This table holds calculated volume per atom, band gap and effective electron mass for 6 crystals of four elements. The method is r2SCAN+D3(BJ)+SOC, and the program is the unnamed code.

\begin{tabular}{lrrr}
\hline
crystal & volume per atom (Å³) & band gap (eV) & electron mass (mₑ) \\
\hline
MgZnTeSe (Cc) & 27.2 & 2.280 & 0.2 \\
Cs2InAgCl6 (Fm-3m) & 28.5 & 1.557 & 0.3 \\
Cs2InAgF6 (Fm-3m) & 18.3 & 2.680 & 0.4 \\
Cs2InAgBr6 (Fm-3m) & 33.2 & 0.705 & 0.2 \\
In4TeSeS2 (P3m1) & 29.4 & 0.320 & 0.1 \\
Al4TeSeS2 (P3m1) & 24.7 & 0.540 & 0.7 \\
\hline
\end{tabular}

The effective electron mass ranges from 0.1 mₑ for In4TeSeS2 up to 0.7 mₑ for Al4TeSeS2. Crystals with a larger effective electron mass mostly have a smaller volume per atom. Compare Cs2InAgCl6 and MgZnTeSe. The effective electron mass of Cs2InAgCl6 is larger, 0.3 mₑ against 0.2 mₑ, but its volume per atom is larger: 28.5 Å³ against 27.2 Å³.